Each row of the table is one of 10 point defects in crystals that contain antimony. The columns give the distance to the site's neighbours and change in volume per atom from PBEsol calculations. VASP 6.6.1 was used for all of them.

```
crystal	crystal structure	defect	mean distance to neighbours (Å)	change in volume (%)
AlGaSbAs	Pmm2	Pb-doped, cell of 32 atoms	2.8302	2.445
Sb4AsPS4	Cm	Se-doped, cell of 30 atoms	2.7534	0.764
In3Sb2As	P3m1	Ge-doped, cell of 24 atoms	2.6371	-0.164
In3SbAs2	Cm	Si-doped, cell of 24 atoms	2.4937	-1.386
NaZnSb	P4/nmm	Ag-doped, cell of 24 atoms	2.8206	-0.086
CsRbSb2O6	Fm-3m	12.5% Sn	2.1097	0.689
SnSb	rock salt	Si-doped, cell of 32 atoms	2.8747	-1.478
AlInSbAs	Pmm2	Cd-doped, cell of 32 atoms	2.6960	0.874
MgAgSb	I-4m2	S-doped, +1.2% biaxial strain in the (001) plane, cell of 24 atoms	2.7633	-1.067
ZnSnSb2	I-42d	25% Ag	2.6621	0.626
```

The largest change in volume per atom in the table is that of Pb-doped AlGaSbAs. The smallest is that of Si-doped SnSb. Compare the change in volume per atom with the distance to the site's neighbours. No clear pattern connects the two in this table.